## Calculated values of density and volume per atom for crystals that contain hafnium

In the table that follows, 15 crystals that contain hafnium are listed together with their density and volume per atom. These values were not measured but calculated, with PBE in VASP. No calculation was needed for the mean atomic mass, which was obtained from the formula of each crystal.

| crystal | structure | density (g/cm³) | mean atomic mass (u) | volume per atom (Å³) |
|---|---|---|---|---|
| HfTiH6 | R-3m | 7.2 | 29.1 | 6.73 |
| Hf3H8 | Pm-3m | 9.0 | 49.4 | 9.12 |
| HfO3 | Cu3Au type | 10.4 | 56.6 | 9.03 |
| HfBF | P4/nmm | 8.7 | 69.4 | 13.31 |
| HfO2 | I4_1/amd | 8.2 | 70.2 | 14.13 |
| HfO2 | P4mm | 10.6 | 70.2 | 11.04 |
| NaHfO | P6_3/mmc | 6.3 | 72.5 | 19.05 |
| HfTaN3 | R-3 | 10.9 | 80.3 | 12.19 |
| HfTi2Ge3 | P4/mmm | 5.7 | 82.0 | 23.90 |
| ScHf2O2 | P4mm | 8.4 | 86.8 | 17.18 |
| ScHf2O2 | P4/mmm | 8.4 | 86.8 | 17.18 |
| LuHfO2 | P4/mmm | 12.7 | 96.4 | 12.61 |
| Hf2I3 | P-3m1 | 7.5 | 147.5 | 32.60 |
| HfPb4O | P6/mmm | 11.3 | 170.5 | 25.16 |
| Hf36N | P-3m1 | 13.2 | 174.0 | 21.91 |

The largest volume per atom in the table was that of Hf2I3, 32.60 Å³, and the smallest was that of HfTiH6, 6.73 Å³. As a tendency, the mean atomic mass increased along with the volume per atom across the table. An exception was found in NaHfO and LuHfO2. Although the volume per atom was larger for NaHfO (19.05 Å³) than for LuHfO2 (12.61 Å³), the mean atomic mass of NaHfO was lower: 72.5 u against 96.4 u.